## Computed transverse speed of sound, longitudinal speed of sound and mean nearest-neighbour distance of some crystals of space group P4/mmm

Here we compare 11 crystals of space group P4/mmm by their transverse speed of sound, longitudinal speed of sound and mean nearest-neighbour distance. The values are not measured but calculated, with SevenNet-l3i5 in SevenNet 0.13.0. Whether all of these crystals can be made is not something calculations of this sort can settle. Some of them exist only on paper.

| crystal | transverse speed of sound (km/s) | longitudinal speed of sound (km/s) | mean nearest-neighbour distance (Å) |
|---|---|---|---|
| BaHf2PbO6 | 3.102 | 5.522 | 2.26 |
| NiMo | 2.422 | 6.050 | 2.61 |
| TaCuIr2 | 2.092 | 4.652 | 2.71 |
| RbLaZr2S6 | 2.772 | 5.423 | 2.70 |
| Sr2CaRu3O9 | 2.988 | 6.143 | 2.14 |
| TiTaRu2 | 2.020 | 5.248 | 2.70 |
| CaNb2PbO6 | 3.034 | 6.107 | 2.20 |
| Mg2ZnCdS4 | 2.963 | 5.538 | 2.65 |
| Nb3SnPb2O9 | 2.707 | 5.652 | 2.22 |
| CuAgCl2 | 1.171 | 3.469 | 2.70 |
| Ba2TiPbO6 | 3.301 | 5.619 | 2.21 |

There is a tendency for mean nearest-neighbour distance and longitudinal speed of sound to run in opposite directions: a larger mean nearest-neighbour distance generally comes with a lower longitudinal speed of sound. Compare NiMo with Ba2TiPbO6. The mean nearest-neighbour distance of NiMo is 2.61 Å, that of Ba2TiPbO6 2.21 Å, and yet the longitudinal speed of sound of NiMo (6.050 km/s) is higher than that of Ba2TiPbO6 (5.619 km/s).